# Gap between filled and empty levels and distance to the site's neighbours, point defects in crystals that contain oxygen

Calculated with r2SCAN in the unnamed code: gap between filled and empty levels and distance to the site's neighbours for 9 point defects in crystals that contain oxygen.

| crystal | crystal structure | defect | gap between filled and empty levels (eV) | mean distance to neighbours (Å) |
|---|---|---|---|---|
| MgAl2O4 | spinel | Se-doped, cell of 56 atoms | 4.60 | 2.3588 |
| TiZnO3 | R-3 | 12.5% Cd | 3.50 | 2.2537 |
| CaSnO3 | R-3 | Bi-doped, cell of 40 atoms | 0.42 | 2.2401 |
| YGaO3 | P6_3cm | Zn-doped, cell of 30 atoms | 0.41 | 2.0326 |
| Sc2O3 | R-3c | 25% Pb | 0.06 | 2.3997 |
| MgZnO2 | C2/m | Ga-doped, cell of 24 atoms | 0.00 | 2.0857 |
| ZrTi3O8 | Pm | Ta-doped, cell of 24 atoms | 0.00 | 1.9281 |
| SiGe3O8 | C2/m | Al-doped, cell of 48 atoms | 0.00 | 1.8834 |
| MgSnO3 | R-3 | Cu-doped, cell of 40 atoms | 0.00 | 2.1385 |

Distance to the site's neighbours tends to be larger where gap between filled and empty levels is larger. Compare TiZnO3 with 12.5% Cd and Sc2O3 with 25% Pb. TiZnO3 with 12.5% Cd has a larger gap between filled and empty levels (3.50 eV vs 0.06 eV), but its distance to the site's neighbours is smaller: 2.2537 Å vs 2.3997 Å.